**Debye temperature, bulk modulus and lattice parameter c of crystals of the NiAs type**

The table below holds 10 crystals of the NiAs type. Its columns give the Debye temperature, bulk modulus and lattice parameter c. The values come from calculations with PET-OMat-S in UPET.

| crystal | elastic Debye temperature (K) | bulk modulus (GPa) | c (Å) |
|---|---|---|---|
| NiSe | 259.6 | 110.18 | 5.20 |
| AuSn | 154.2 | 66.83 | 5.59 |
| SiGe | 226.6 | 58.81 | 5.61 |
| MoC | 764.0 | 336.39 | 5.70 |
| MoP | 572.0 | 195.61 | 6.46 |
| MoAs | 434.3 | 170.11 | 6.83 |
| ZnCo | 347.8 | 138.12 | 8.34 |
| CoPt | 345.7 | 200.71 | 8.56 |
| AlAg | 265.2 | 86.20 | 8.98 |
| CoAg | 292.9 | 127.11 | 9.14 |

The highest Debye temperature in the table is that of MoC. The lowest is that of AuSn. The bulk modulus and the Debye temperature tend to go together. A higher bulk modulus mostly comes with a higher Debye temperature. CoPt and MoAs do not fit the tendency. CoPt has a higher bulk modulus (200.71 GPa, against 170.11 GPa for MoAs). Its Debye temperature is lower all the same (345.7 K, against 434.3 K). Split the table into two groups. The 3 crystals that contain molybdenum average 590.1 K in Debye temperature. The rest average 270.3 K.